Here 6 crystals of space group P6_3/mmc are listed with net spin moment per atom and band gap. These values were calculated in PySCF 2.15.1 with PBE. The column of mean atomic mass needs no calculation. The formula fixes it.

| crystal | net moment per atom (μB) | band gap (eV) | mean atomic mass (u) |
|---|---|---|---|
| GdAlCu | 2.55 | 0.000 | 83 |
| NdO | 1.94 | 0.000 | 80 |
| GdCuSb | 2.51 | 0.000 | 114 |
| BaMnO3 | 0.60 | 0.768 | 48 |
| BaSrMn2O6 | 0.60 | 0.778 | 43 |
| SrMnO3 | 0.60 | 0.779 | 38 |

In the table, 3 crystals contain manganese. Their mean net spin moment per atom is 0.60 μB, against 2.33 μB for the rest. The table shows a tendency. As the mean atomic mass grows, the net spin moment per atom mostly grows as well. The tendency fails for GdCuSb and GdAlCu. The mean atomic mass is 114 u for GdCuSb and 83 u for GdAlCu. The net spin moment per atom is 2.51 μB for GdCuSb and 2.55 μB for GdAlCu, so that of GdCuSb is smaller.